**Films with (11-20) faces: ionisation energy, electron affinity and band gap**

For 11 films with (11-20) faces, we calculated the ionisation energy, electron affinity and band gap. The calculations used r2SCAN+D4 and were carried out in VASP. Before these calculations, the structures had already been relaxed with r2SCAN.

| crystal | crystal structure | film | ionisation energy (eV) | electron affinity (eV) | band gap (eV) |
|---|---|---|---|---|---|
| Cs2O(11-20) | R-3m | 6.2 Å | 2.308 | 1.21 | 1.098 |
| MgS2(11-20) | R-3m | 5.9 Å | 5.000 | 3.56 | 1.442 |
| SbAs(11-20) | R3m | 6.1 Å | 5.070 | 4.53 | 0.541 |
| Ga2AsN(11-20) | P3m1 | 7.1 Å | 5.180 | 4.30 | 0.876 |
| SiC(11-20) | wurtzite | 9.2 Å, H-capped | 5.258 | 2.01 | 3.245 |
| GaAs(11-20) | wurtzite | 10.2 Å | 5.354 | 3.79 | 1.569 |
| Hg2TeS(11-20) | R3m | 8.8 Å | 5.394 | 4.40 | 0.993 |
| GaInP2(11-20) | P3m1 | 8.0 Å | 5.646 | 3.68 | 1.966 |
| MgTe(11-20) | wurtzite | 6.9 Å | 6.045 | 2.76 | 3.284 |
| MgCdS2(11-20) | R3m | 8.1 Å | 6.538 | 3.64 | 2.903 |
| BaMgC2O6(11-20) | R-3m | 10.1 Å | 6.877 | 2.43 | 4.443 |

Of all the crystals here, BaMgC2O6(11-20) has the largest band gap, at 4.443 eV. SbAs(11-20) has the smallest, at 0.541 eV. In most cases, the crystals with the larger band gap also show the higher ionisation energy. The tendency does not hold for Cs2O(11-20) and SbAs(11-20). Of the two, Cs2O(11-20) has the larger band gap, at 1.098 eV compared with 0.541 eV. But its ionisation energy of 2.308 eV is lower than the 5.070 eV of SbAs(11-20). The mean band gap comes to 3.018 eV for the 4 crystals that contain magnesium. It comes to 1.470 eV for all the others.